**Point defects in crystals that contain copper compared by outward shift of the neighbours and maximum atomic spin moment**

For 11 point defects in crystals that contain copper, the table gives outward shift of the neighbours and maximum atomic spin moment. Everything in it was computed with r2SCAN in the unnamed code.

```
crystal	crystal structure	defect	mean outward shift of neighbours (Å)	max. spin moment of an atom (μB)
NbCu3S4	P-43m	Nb vacancy, cell of 31 atoms	-0.12	0.108
MnInCu4	P6_3mc	Cu-on-Mn antisite, cell of 36 atoms	-0.01	4.272
Ca3Zn2Cu2P4	P-3m1	Zn-on-P antisite (4-fold site), cell of 44 atoms	-0.01	0.095
Cu2AgAsS4	I-42m	S-on-As antisite, cell of 40 atoms	0.04	0.109
AlIn2Cu3O6	C2/m	Cu vacancy (4-fold site), cell of 35 atoms	0.06	0.178
MgCuO3	R-3	O vacancy, cell of 39 atoms	0.08	0.738
GaInCu2O4	Pmma	In vacancy, cell of 31 atoms	0.10	0.270
AlCuO2	P6_3/mmc	Al vacancy, −2.4% biaxial strain in the (0001) plane, cell of 31 atoms	0.13	0.237
ScAlCu2O4	P-3m1	Sc vacancy, cell of 31 atoms	0.13	0.237
LaCuO2	R-3m	Cu vacancy, −1.5% biaxial strain in the (0001) plane, cell of 27 atoms	0.14	0.101
GaCuO2	R-3m	Ga vacancy, cell of 27 atoms	0.20	0.344
```

The largest maximum atomic spin moment here belongs to the Cu-on-Mn antisite in MnInCu4, at 4.272 μB. The smallest maximum atomic spin moment belongs to the Zn-on-P antisite in Ca3Zn2Cu2P4, at 0.095 μB. As far as this table goes, the outward shift of the neighbours doesn't follow the maximum atomic spin moment in any consistent way.